**Results for films with (001) faces: ionisation energy and band gap**

The ionisation energy and band gap in this table rest on calculations with RPBE in SIESTA 5.4.2 and cover 11 films with (001) faces. The calculations use crystal structures relaxed beforehand with another method, PBEsol.

| crystal | crystal structure | film | ionisation energy (eV) | band gap (eV) |
|---|---|---|---|---|
| Mg4ZnO5(001) | Immm | 14.9 Å | 4.1 | 2.0 |
| Ta3N5(001) | Cmcm | 15.4 Å | 4.3 | 1.2 |
| Si3Ge2(001) | C2/m | 10.6 Å, H-capped | 4.8 | 1.3 |
| HfO2(001) | rutile | 8.0 Å | 4.8 | 3.4 |
| ZrHfO4(001) | P2/c | 5.3 Å | 5.4 | 3.8 |
| LiAlO2(001) | P4_12_12 | 14.1 Å | 6.2 | 4.1 |
| Al4SiO8(001) | C2/m | 7.4 Å | 6.4 | 2.5 |
| ZrO2(001) | P2_1/c | 10.4 Å | 6.6 | 3.6 |
| YNbO4(001) | P2/c | 7.9 Å | 6.8 | 3.5 |
| KBrO4(001) | I4_1/a | 6.5 Å | 7.2 | 3.4 |
| GeSnO4(001) | P2_1/c | 9.8 Å | 7.2 | 0.9 |

No clear pattern connects the band gaps in this table with the ionisation energies.